Drude plasma energy, density, mean nearest-neighbour distance and formation energy of crystals of space group F-43m: calculated values

Using the unnamed code with r2SCAN, I calculated the Drude plasma energy, density, mean nearest-neighbour distance and formation energy of 9 crystals of space group F-43m, and these are the values.

```
crystal	Drude plasma energy (eV)	density (g/cm³)	mean nearest-neighbour distance (Å)	formation energy (eV/atom)
TaNbW2	7.9	15.89	2.792	-0.0630
ZrHfAl4	1.6	6.03	2.791	-0.5602
NbRuMo2	5.1	10.23	2.730	-0.0444
NbNiWMo	4.8	11.88	2.696	0.1329
AlCuWMo	5.4	10.53	2.667	0.1550
Cu4PdSn	6.1	9.73	2.571	-0.0575
ZrNi4Sn	2.3	9.12	2.564	-0.3582
TiCu4Ag	3.7	8.62	2.546	-0.0372
AlCu2Ru	4.8	8.44	2.536	-0.1794
```

As a tendency, I see a higher density in the crystals whose Drude plasma energy is higher. One exception is Cu4PdSn: its Drude plasma energy is higher than that of NbNiWMo (6.1 eV against 4.8 eV), yet its density is lower (9.73 g/cm³ against 11.88 g/cm³). The highest Drude plasma energy I found is that of TaNbW2 (7.9 eV). The lowest Drude plasma energy is that of ZrHfAl4 (1.6 eV). Averaged over the 3 crystals that contain tungsten, the Drude plasma energy is 6.0 eV, against 3.9 eV for the rest.